# Calculated electron affinity, ionisation energy and band gap of films that contain oxygen

Each row of the table below is one of 14 films that contain oxygen. The columns give the electron affinity, ionisation energy and band gap, which we calculated with LDA in CP2K. We did not relax the structures in this step. They had already been relaxed with HSE06.

```
crystal,crystal structure,film,electron affinity (eV),ionisation energy (eV),band gap (eV)
ScVO4(001),I4_1/a,13.2 Å,5.7,8.107,2.45
SnO2(110),Pbcn,7.3 Å,6.4,7.636,1.26
MgNiO3(0001),R-3,13.5 Å,6.0,6.904,0.89
Bi2SeO6(110),Ccce,5.3 Å,3.7,6.697,2.96
Pb3O4(100),Pbam,10.2 Å,5.2,6.599,1.43
Y2ZnNiO6(11-20),R-3,8.1 Å,6.2,6.505,0.34
InBiO3(11-20),R3c,8.8 Å,4.1,6.454,2.32
Zn2GaNO2(100),Cmc2_1,14.4 Å,4.6,5.955,1.31
LaBiO4(001),C2/c,10.3 Å,5.2,5.950,0.73
Mg2ZnCdO4(11-20),P3m1,8.3 Å,4.4,5.788,1.36
ZnAlNO(100),Pca2_1,5.5 Å,3.6,5.676,2.10
SnPb3O6(11-20),R-3,5.9 Å,4.1,5.520,1.42
Bi2SO2(100),Pnnm,3.8 Å,3.8,5.249,1.43
MgVO3(010),Cmcm,15.2 Å,4.0,4.511,0.47
```

As a rule, a higher ionisation energy went along with a larger electron affinity in this table. The rule was a tendency, and it had exceptions. The trend did not hold for every pair. Bi2SeO6(110) had the higher ionisation energy (6.697 eV against 5.950 eV), yet its electron affinity (3.7 eV) was smaller than that of LaBiO4(001) (5.2 eV). Of all the crystals, ScVO4(001) had the highest ionisation energy (8.107 eV), while MgVO3(010) had the lowest (4.511 eV). A close look at Y2ZnNiO6(11-20) and InBiO3(11-20) was useful. Their ionisation energy was almost equal, 6.505 eV and 6.454 eV, yet the electron affinity was 6.2 eV for Y2ZnNiO6(11-20) and 4.1 eV for InBiO3(11-20).